**Table of mean nearest-neighbour distance and electron affinity for sheets that contain tungsten**

The values of mean nearest-neighbour distance and electron affinity shown here for 7 sheets that contain tungsten come from r2SCAN+SOC calculations carried out in the unnamed plane-wave code.

| crystal | mean nearest-neighbour distance (Å) | electron affinity (eV) |
|---|---|---|
| WTe2 | 2.728 | 3.767 |
| WMoTe4 | 2.726 | 3.833 |
| WMoSe4 | 2.530 | 3.892 |
| WSeS | 2.447 | 3.888 |
| WS2 | 2.409 | 4.046 |
| WMoS4 | 2.404 | 4.263 |
| WO2 | 2.035 | 5.062 |

Broadly speaking, crystals whose electron affinity is larger mostly have a smaller mean nearest-neighbour distance. One exception is WMoSe4 against WSeS: WMoSe4 has the larger electron affinity (3.892 eV against 3.888 eV), yet its mean nearest-neighbour distance is larger, at 2.530 Å compared with 2.447 Å. WO2 has the largest electron affinity in the table, at 5.062 eV, while WTe2 has the smallest electron affinity, at 3.767 eV.